### Table of volumes per atom for crystals that contain oxygen

I used MACE with MACE-MPA-0 to calculate the volumes per atom of 14 crystals that contain oxygen. The table collects the results. The mean atomic mass in the table is not a calculated result. It follows from the formula.

\begin{tabular}{lrrr}
\hline
crystal & structure & mean atomic mass (u) & volume per atom (Å³) \\
\hline
VO2 & I4/mmm & 28 & 24.5 \\
BaWO4 & I4\_1/amd & 64 & 20.2 \\
Ba2ZrTiO6 & Amm2 & 51 & 14.6 \\
Nb2O5 & Cmmm & 38 & 14.5 \\
Sr2ZrSnO6 & Amm2 & 48 & 14.3 \\
Ba2LaCu3O7 & Pmmm & 55 & 14.3 \\
Sr2ZrNbO6 & Pmm2 & 46 & 14.2 \\
ZrHfRuPb3O9 & P3m1 & 76 & 14.2 \\
Sr3Zr2RuO9 & P-3m1 & 46 & 14.0 \\
Zr4SO7 & Pmm2 & 42 & 13.4 \\
Sr2NiMoO6 & I4/m & 43 & 12.7 \\
Lu2YAlO6 & I4/m & 56 & 12.1 \\
Zn2CdO3 & I4/mmm & 49 & 11.5 \\
YGa3B4O12 & R32 & 27 & 9.9 \\
\hline
\end{tabular}

The volume per atom ranges from 9.9 Å³ for YGa3B4O12 to 24.5 Å³ for VO2. The mean atomic mass and the volume per atom do not appear to be related in any clear way here.

Whether all of these crystals can actually be made is not settled by calculations like these, and some exist only on paper.